**Values of bulk modulus, density and volume per atom obtained for crystals of two elements**

Calculations with optB88-vdW in CP2K gave the bulk modulus, density and volume per atom of 11 crystals of two elements, which are collected in the table below.

| crystal | structure | bulk modulus (GPa) | density (g/cm³) | volume per atom (Å³) |
|---|---|---|---|---|
| AuBr | P4_2/ncm | 21 | 8.181 | 28.099 |
| ReTe2 | P6_3/mmc | 40 | 8.784 | 27.814 |
| HfS2 | P6_3mc | 41 | 5.955 | 22.549 |
| YPb3 | Cu3Au type | 46 | 9.794 | 30.115 |
| PtS2 | CdI2 type | 54 | 7.632 | 18.800 |
| YAg | CsCl type | 71 | 6.808 | 23.996 |
| SnC | zinc blende | 112 | 6.456 | 16.812 |
| NbZn3 | Cu3Au type | 121 | 7.786 | 15.411 |
| TaP | I4_1md | 201 | 11.010 | 15.981 |
| WP | WC type | 232 | 12.069 | 14.778 |
| NbN | NiAs type | 309 | 8.236 | 10.778 |

- The highest bulk modulus in the table was that of NbN (309 GPa), and the lowest was that of AuBr (21 GPa).
- The bulk modulus and the volume per atom generally moved in opposite directions: a higher bulk modulus mostly went with a smaller volume per atom.
- One exception was YPb3, whose bulk modulus of 46 GPa was higher than the 40 GPa of ReTe2, while its volume per atom, 30.115 Å³, was larger than that of ReTe2, 27.814 Å³.